Calculated defect formation energy, density of states near the Fermi level and maximum atomic spin moment of point defects in crystals that contain cobalt

The defect formation energy, density of states near the Fermi level and maximum atomic spin moment of the 15 point defects in crystals that contain cobalt in the following table are calculated values, obtained with PBEsol as implemented in Quantum ESPRESSO.

| crystal | crystal structure | defect | defect formation energy (eV) | DOS within 0.4 eV of the Fermi level (states/eV per atom) | max. spin moment of an atom (μB) |
|---|---|---|---|---|---|
| AlCoNi | P3m1 | Ni-on-Co antisite, cell of 27 atoms | -0.24 | 0.97 | 1.2 |
| CoNi | R-3m | Ni-on-Co antisite, cell of 32 atoms | -0.07 | 1.16 | 1.7 |
| Al4Co2NiIr | Pmm2 | Co-on-Ni antisite, cell of 32 atoms | 0.09 | 0.47 | 0.3 |
| CoPtO2 | R-3m | Co-on-Pt antisite, cell of 28 atoms | 0.32 | 0.31 | 0.9 |
| TaNbCo4 | F-43m | Co-on-Ta antisite, cell of 24 atoms | 0.81 | 1.42 | 1.1 |
| CoNi3Si8 | Pm-3m | Co-on-Si antisite, cell of 24 atoms | 1.00 | 0.36 | 1.3 |
| Al3CoNiIr | P4mm | Co vacancy, cell of 23 atoms | 1.14 | 0.41 | 0.2 |
| CoRuSi2 | P2_1 | Co vacancy, cell of 31 atoms | 1.18 | 0.54 | 0.6 |
| MnGaCo2 | Heusler | Co-on-Ga antisite, cell of 32 atoms | 1.40 | 0.76 | 2.7 |
| MnCoNi6 | P4/mmm | Co vacancy, cell of 31 atoms | 1.46 | 1.17 | 3.1 |
| CoNiCu | I4mm | Co vacancy, cell of 26 atoms | 1.47 | 1.00 | 1.8 |
| CoNi3 | I4/mmm | Ni vacancy (site 2 of 2), cell of 31 atoms | 1.87 | 1.29 | 1.8 |
| Al4CoNiRu2 | R-3m | Co-on-Al antisite (8-fold site), cell of 32 atoms | 2.16 | 0.41 | 1.8 |
| NbCo3 | Cu3Au type | Nb vacancy, cell of 31 atoms | 3.48 | 1.02 | 1.1 |
| LaCo2P2 | I4/mmm | La vacancy, cell of 24 atoms | 3.83 | 0.79 | 0.3 |

- The defect formation energy is highest for the La vacancy in LaCo2P2, at 3.83 eV, and lowest for the Ni-on-Co antisite in AlCoNi, at -0.24 eV.
- Within this set, knowing the defect formation energy of a crystal says little about its maximum atomic spin moment.
- Although the defect formation energy of the Co vacancy in MnCoNi6 (1.46 eV) is almost equal to that of the Co vacancy in CoNiCu (1.47 eV), their maximum atomic spin moments differ markedly, at 3.1 μB and 1.8 μB.